A comparison of net spin moments per atom among crystals that contain ruthenium

For 10 crystals that contain ruthenium, the net spin moments per atom were calculated with TPSS using VASP 6.6.1, and the results are collected in the following table. The crystal structures were not relaxed with the method used for the properties but, in a preceding step, with PBE. The mean atomic mass listed in the table is obtained from the formula, not from the calculations.

```
crystal      structure  mean atomic mass (u)  net moment per atom (μB)
TiNb2RuO8         P2/m                    39                      0.04
Sr2TiRuO6         I4/m                    42                      0.20
Sr2TiRuO6       P4/mbm                    42                      0.20
Sr2NbRuO6         I4/m                    47                      0.10
LiLa2RuO6       P2_1/c                    48                      0.30
CoNi2RuSi4          Pm                    49                      0.05
Ba2TiRuO6       P4/mmm                    52                      0.19
Ba3ZrRuSnO9       Amm2                    58                      0.13
Zr2VRu3Si3        Amm2                    69                      0.16
NbRuPb2O6       P4/mmm                    70                      0.11
```

Neither a rising nor a falling tendency of the net spin moment per atom with the mean atomic mass can be made out in these data. Averaged over the 3 crystals that contain niobium, the net spin moment per atom is 0.08 μB, compared with 0.18 μB for the others. The two ends of the range in net spin moment per atom are marked by LiLa2RuO6, with 0.30 μB, and by TiNb2RuO8, with 0.04 μB.

It should be kept in mind that such calculations say nothing about whether each of these crystals can be made. Some are known only on paper.